Crystals that contain gold: calculated effective electron mass and band gap

Calculated values only: effective electron mass and band gap of 11 crystals that contain gold, obtained with GPAW at the PBE level. Structures used here were first relaxed at the PBEsol level. The mean atomic mass is not a calculated result. It follows directly from the formula. Calculations of this kind do not show whether all of these crystals can be made. Some exist only on paper.

```
crystal     structure  mean atomic mass (u)  electron mass (mₑ)  band gap (eV)
Au4AsF          P-43m                 147.0               0.116            0.3
Au4PF           P-43m                 139.6               0.186            0.5
Cu2AuI3          P3m1                 117.5               0.114            0.6
Rb2Au2IBr5         P1                 109.1               0.139            0.3
AgAuO            Cmme                 106.9               0.437            0.4
K2AuAs           Cmcm                  87.5               0.284            1.0
K4AgAuSbAs         Cm                  82.2               0.326            1.1
K2AuCl3         P-3m1                  63.6               0.563            1.4
K6InAuS4          R-3                  56.2               1.583            0.8
Li2AuCl3        P-3m1                  52.9               0.485            1.5
Ti2AlAuO6        Pmm2                  41.6               3.060            1.4
```

In general, the mean atomic mass falls as the effective electron mass rises, with a few departures. Au4AsF and Cu2AuI3 go against this: Au4AsF has the larger effective electron mass (0.116 mₑ against 0.114 mₑ), yet its mean atomic mass is higher, 147.0 u against 117.5 u. Between Cu2AuI3 (0.114 mₑ) and Ti2AlAuO6 (3.060 mₑ) lies the whole spread of effective electron mass in this table.